### The minimum direct gaps of crystals that contain sodium

We calculated the minimum direct gaps for 14 crystals that contain sodium with PBE in VASP 6.6.1. The results are given in the table. We took the crystal structures as previously relaxed with PBEsol. Unlike the other columns, the mean atomic mass was not calculated but taken from the chemical formula.

```
crystal,mean atomic mass (u),minimum direct gap (eV)
K2Na3Cl5 (I4/mmm),32.4,5.0
Na2CdCl4 (Pbam),42.9,3.8
NaLaHf2O6 (P4/mmm),61.5,3.8
NaLaZr2O6 (P4/mmm),44.0,3.4
Na4GeO4 (P-1),25.4,3.1
Na4TiP2O9 (Cmme),21.6,2.9
NaLaTi2O6 (P4/mmm),35.4,2.2
RbK3Na4Te4 (P-43m),67.1,2.1
RbK3Na4Se4 (P-43m),50.9,2.1
Na2TaNbO6 (P4/mmm),41.6,2.1
NaNb2AgO6 (R3),41.3,2.0
NaS (P-62m),27.5,1.8
NaGaSe2 (I4/mcm),62.7,1.7
NaS (P6_3/mmc),27.5,1.3
```

We found no clear connection between minimum direct gap and mean atomic mass among these crystals. The series NaLaTi2O6 2.2 eV, NaLaZr2O6 3.4 eV, NaLaHf2O6 3.8 eV replaced a single element by the next one down its group, and each replacement raised the minimum direct gap. The largest minimum direct gap in the table belonged to K2Na3Cl5, at 5.0 eV, while NaS (P6_3/mmc) had the smallest minimum direct gap, at 1.3 eV.

The calculations said nothing about whether every one of these crystals can be synthesised. Some are known only as predictions.